### Distance to the site's neighbours and change in volume per atom for point defects in crystals that contain lead

Here we look at 7 point defects in crystals that contain lead. For each one, the table gives the distance to the site's neighbours and change in volume per atom, calculated with PBEsol using the unnamed plane-wave code.

| crystal | crystal structure | defect | mean distance to neighbours (Å) | change in volume (%) |
|---|---|---|---|---|
| Ge7Pb | P3m1 | Al-doped, cell of 32 atoms | 2.470 | −0.037 |
| Rh3Pb2S2 | R-3m | Sb-doped, cell of 28 atoms | 2.703 | −0.479 |
| Pb3SeS2 | P-3m1 | 16.7% Sb | 2.861 | −1.710 |
| PbSe | rock salt | Ta-doped, cell of 32 atoms | 2.646 | −1.904 |
| WPb2O5 | C2/m | Ta-doped, cell of 32 atoms | 1.857 | −3.217 |
| Pb2TeSe | R-3m | I-doped, cell of 28 atoms | 3.346 | 1.922 |
| CdPb4Te5 | I4/m | I-doped, cell of 40 atoms | 3.338 | 0.553 |

Of all the crystals in the table, I-doped Pb2TeSe has the largest distance to the site's neighbours, 3.346 Å, and Ta-doped WPb2O5 has the smallest, 1.857 Å. There is a tendency here: a larger distance to the site's neighbours usually goes along with a larger change in volume per atom. Here is one case that does not fit: the distance to the site's neighbours is 2.861 Å for Pb3SeS2 with 16.7% Sb and 2.470 Å for Al-doped Ge7Pb, while the change in volume per atom is −1.710 % for Pb3SeS2 with 16.7% Sb and −0.037 % for Al-doped Ge7Pb, so Pb3SeS2 with 16.7% Sb has the smaller change in volume per atom of the two.